Densities of crystals that contain tin

Below, the table shows the densities of 11 crystals that contain tin, as we calculate them with WC in SIESTA 5.4.2. The mean atomic mass does not come from the calculations. It follows directly from the chemical formula.

```
crystal                mean atomic mass (u)  density (g/cm³)
LuAuSn (half-Heusler)                   164             11.5
Sr2SnO4 (Cmce)                           51              5.6
Cu2AgSn (Heusler)                        88              9.5
TiSnO4 (I4_1/a)                          38              5.9
Mn4Sn2CN (P-3m1)                         60              8.0
InSn (NiAs type)                        117              6.8
ZnSnF6 (R-3)                             37              4.7
TaSiSnC (P3m1)                           85              8.5
CuAgPtSn (F-43m)                        121             12.5
Ge2SnN4 (R3m)                            46              6.6
BaSrTiSnO6 (Pmmm)                        49              6.2
```

Most crystals follow one pattern here: the higher the mean atomic mass, the higher the density. The trend breaks for Sr2SnO4 and Ge2SnN4. Although the mean atomic mass of Sr2SnO4 is higher (51 u, compared with 46 u for Ge2SnN4), the density of Sr2SnO4 is lower (5.6 g/cm³, compared with 6.6 g/cm³). Why is Sr2SnO4 less dense than Ge2SnN4 when its atoms are heavier? Each atom in Sr2SnO4 takes up 15.07 Å³, while in Ge2SnN4 it takes up 11.44 Å³. With density given by mean atomic mass over volume per atom, the larger volume wins. For the density, we find a mean of 5.9 g/cm³ among the 3 crystals that contain oxygen and a mean of 8.5 g/cm³ among the others. At 12.5 g/cm³, the density of CuAgPtSn is the highest density in the table. The lowest density belongs to ZnSnF6, with 4.7 g/cm³.